**A look at maximum atomic spin moment and maximum gap near the Fermi level in point defects in crystals that contain oxygen**

Collected below are 7 point defects in crystals that contain oxygen and their maximum atomic spin moment and maximum gap near the Fermi level, each value the result of a PBEsol calculation in GPAW.

| crystal | crystal structure | defect | max. spin moment of an atom (μB) | max. gap near the Fermi level (eV) |
|---|---|---|---|---|
| MgZn4O5 | Cm | Zn vacancy (site 3 of 4), cell of 29 atoms | 0.16 | 1.3 |
| CdSeO3 | Pnma | 12.5% Sb | 0.21 | 2.0 |
| Ti2SnO6 | C2 | Li interstitial, cell of 37 atoms | 0.21 | 2.7 |
| SiO2 | C2 | As-doped, cell of 24 atoms | 0.32 | 2.4 |
| V2O5 | Pmmn | V vacancy, cell of 27 atoms | 0.36 | 0.4 |
| Sc2Si2O7 | C2/m | Ti-doped, cell of 33 atoms | 0.74 | 3.6 |
| NaRhO2 | R-3m | 14.3% Ni | 1.32 | 1.1 |

As for maximum gap near the Fermi level and maximum atomic spin moment, the table gives no sign that one tracks the other. Ti-doped Sc2Si2O7 tops the list for maximum gap near the Fermi level with 3.6 eV, while the V vacancy in V2O5 comes last with 0.4 eV.